### Calculated elastic constant C33, maximum zone-centre phonon frequency without LO shift, lattice parameter a and band gap of crystals of space group P3m1 that contain sulfur

This table gives the elastic constant C33, maximum zone-centre phonon frequency without LO shift, lattice parameter a and band gap of 12 crystals of space group P3m1 that contain sulfur. The figures were calculated, using PBEsol within Quantum ESPRESSO 7.5.

```
crystal    C33 (GPa)  max. phonon at Γ, no LO shift (cm⁻¹)  a (Å)  band gap (eV)
ZnBeS2           192                                   567   3.59            2.9
Zn2CdS3          132                                   340   3.88            1.4
Zn3TeSeS         117                                   303   4.02            0.3
ZnCd2TeS2        101                                   295   4.15            0.0
Cd3HgSeS3         91                                   286   4.18            0.3
Cd4TeS3           87                                   289   4.24            0.0
Hg4Se3S           85                                   245   4.30            0.0
Cd2HgTeS2         84                                   283   4.29            0.0
Cd2TeS            81                                   258   4.35            0.0
Mg3TeSeS          76                                   351   4.24            1.3
Mg3Te2S           70                                   354   4.35            1.6
Mg2TeS            67                                   343   4.28            1.4
```

As a general trend, a crystal with a higher maximum zone-centre phonon frequency without LO shift tends to have a larger band gap too. One case running against this is ZnCd2TeS2, whose maximum zone-centre phonon frequency without LO shift (295 cm⁻¹) exceeds that of Cd3HgSeS3 (286 cm⁻¹) while its band gap (0.0 eV) is smaller than that of Cd3HgSeS3 (0.3 eV).